We look at 10 point defects in crystals that contain bismuth in this table. The columns hold the substitution energy and change in volume per atom. Every value was calculated with GPAW 26.7.0 using PBE.

```
crystal     crystal structure                      defect  substitution energy (eV)  change in volume (%)
BiFeO3                    R3c  Sn-doped, cell of 30 atoms                     -0.20                   2.9
CuBiTeO                P4/nmm   F-doped, cell of 32 atoms                     -0.17                   0.5
La4Bi3                  I-43d   Y-doped, cell of 28 atoms                      0.32                  -0.9
Ga4BiSb3                P-4m2  Zn-doped, cell of 32 atoms                      0.26                  -0.4
BiSeI                    Pnma  Pb-doped, cell of 24 atoms                      0.61                   0.6
PdBi                NiAs type  Pb-doped, cell of 32 atoms                      0.13                  -0.1
Ca3Ag3BiP2                P-6  Se-doped, cell of 27 atoms                     -0.13                   2.2
NaBiTe2                  R-3m  Pb-doped, cell of 28 atoms                      0.40                  -0.1
Na3Li3Bi2               P-6m2  Te-doped, cell of 24 atoms                     -0.71                   0.9
La2Bi                  I4/mmm  Hf-doped, cell of 30 atoms                      2.20                  -2.3
```

In this set, Sn-doped BiFeO3 has the largest change in volume per atom: 2.9 %. Hf-doped La2Bi lies at the other end, with -2.3 %. The change in volume per atom and the substitution energy tend to move in opposite directions in this table. A crystal with a larger change in volume per atom will most often have a lower substitution energy. A few may break the pattern. Here is a case that breaks the rule. Pb-doped BiSeI has a change in volume per atom of 0.6 %, Zn-doped Ga4BiSb3 one of -0.4 %. So the change in volume per atom is larger for Pb-doped BiSeI. Its substitution energy is 0.61 eV, though, and that is higher than 0.26 eV for Zn-doped Ga4BiSb3.